The calculations cover 9 crystals that contain sulfur. They were run with LDA in SIESTA. The table collects the resulting net spin moment per atom and density of states near the Fermi level.

| crystal | structure | net moment per atom (μB) | DOS within 0.2 eV of the Fermi level (states/eV per atom) |
|---|---|---|---|
| VReSeS3 | P3m1 | 0.000 | 0.9 |
| VSbS4 | P-6m2 | 0.000 | 0.7 |
| ReMoSeS3 | P3m1 | 0.000 | 0.6 |
| VS2 | P6_3/mmc | 0.000 | 0.9 |
| ZrReTe2S2 | P-6m2 | 0.012 | 0.9 |
| VSn2Se3S3 | Cm | 0.032 | 0.4 |
| VPtS4 | P2/m | 0.179 | 0.4 |
| VSnSeS3 | P3m1 | 0.181 | 0.5 |
| MnCu2SnS4 | I-42m | 0.552 | 0.3 |

The 3 crystals that contain tin have a mean density of states near the Fermi level of 0.4 states/eV per atom. The others have a mean of 0.7 states/eV per atom. Look at the density of states near the Fermi level and the net spin moment per atom side by side. Where the density of states near the Fermi level is higher, the net spin moment per atom is mostly smaller. One exception is ZrReTe2S2 against ReMoSeS3. ZrReTe2S2 has the higher density of states near the Fermi level (0.9 states/eV per atom against 0.6 states/eV per atom). Yet its net spin moment per atom is larger: 0.012 μB against 0.000 μB. The calculations treat all these crystals alike. They do not reveal whether each can be made. Some exist only on paper.